The lattice parameter b and lattice parameter a shown in the table for 8 crystals of space group Pmm2 that contain chlorine are not measured but computed, using MACE-MPA-0+D3(BJ) as implemented in MACE.

```
crystal    b (Å)   a (Å)
NaAuICl    5.216  4.6809
CuAuICl    4.344  4.0377
Zr2BrN2Cl  4.138  3.5570
ZrTiN2Cl2  4.031  3.3791
TiCdCl2O2  3.819  3.3572
TiHgCl2O2  3.826  3.3542
TiZnCl2O2  3.774  3.3141
Ti2BrN2Cl  3.914  3.2939
```

The lattice parameter a ranges from 3.2939 Å for Ti2BrN2Cl up to 4.6809 Å for NaAuICl, so these two crystals mark the smallest and the largest lattice parameter a in the table. If we order the crystals by lattice parameter b, we see that those with a larger lattice parameter b mostly also have a larger lattice parameter a, though not in every case. A counterexample is provided by Ti2BrN2Cl, whose lattice parameter b of 3.914 Å is larger than the 3.819 Å of TiCdCl2O2, while its lattice parameter a (3.2939 Å) is nevertheless smaller than the 3.3572 Å of TiCdCl2O2. If we separate out the 5 crystals that contain titanium, their mean lattice parameter a is 3.3397 Å, while the others average 4.0919 Å. No simple group trend appears in TiZnCl2O2 3.3141 Å, TiCdCl2O2 3.3572 Å, TiHgCl2O2 3.3542 Å: as one element moves down its group, the lattice parameter a goes up at some steps and down at others.